Calculated band gap, ionisation energy and surface energy of films with (010) faces that contain sulfur

This page gives calculated band gap, ionisation energy and surface energy for 15 films with (010) faces that contain sulfur. The calculations were done in GPAW at the LDA level.

| crystal | crystal structure | film | band gap (eV) | ionisation energy (eV) | surface energy (J/m²) |
|---|---|---|---|---|---|
| MgZn2S3(010) | Cc | 17.2 Å | 2.544 | 6.2 | 0.687 |
| ZnCd2SeS2(010) | Cm | 8.0 Å | 1.656 | 6.0 | 0.492 |
| Pt2TeSeS2(010) | Cm | 3.8 Å | 0.435 | 5.0 | 0.791 |
| ZnCdHgS3(010) | Imm2 | 5.9 Å | 1.311 | 5.8 | 0.537 |
| Ga2S3(010) | Cc | 12.6 Å | 1.866 | 6.6 | 0.624 |
| K2PtS2(010) | Immm | 6.9 Å | 1.309 | 4.1 | 0.521 |
| Ge5Te4S(010) | Cm | 6.1 Å | 0.398 | 4.9 | 0.525 |
| Zn3SeS2(010) | Cc | 11.4 Å | 2.145 | 6.0 | 0.588 |
| ZnCd2Te2S(010) | Imm2 | 6.5 Å | 0.837 | 5.2 | 0.447 |
| Bi3SbTe4S2(010) | Cm | 8.5 Å | 0.374 | 4.8 | 0.501 |
| HfSnS3(010) | Pnma | 3.7 Å | 1.927 | 6.4 | 0.522 |
| PdPtSe2S2(010) | P2_1/c | 5.6 Å | 0.240 | 5.4 | 0.968 |
| GeSnS2(010) | Cm | 5.8 Å | 0.230 | 4.5 | 0.514 |
| Pt3Se4S2(010) | Cm | 3.7 Å | 0.193 | 4.9 | 0.819 |
| ZrPbS3(010) | Pnma | 3.7 Å | 2.013 | 6.3 | 0.496 |

On the whole, the ionisation energy and the band gap go up together: a higher ionisation energy tends to come with a larger band gap. PdPtSe2S2(010) and K2PtS2(010) do not follow this. The ionisation energy of PdPtSe2S2(010) is higher (5.4 eV versus 4.1 eV), but its band gap of 0.240 eV is smaller than the 1.309 eV of K2PtS2(010). The mean ionisation energy is 4.8 eV for the 4 crystals that contain platinum and 5.7 eV for all other crystals in the table.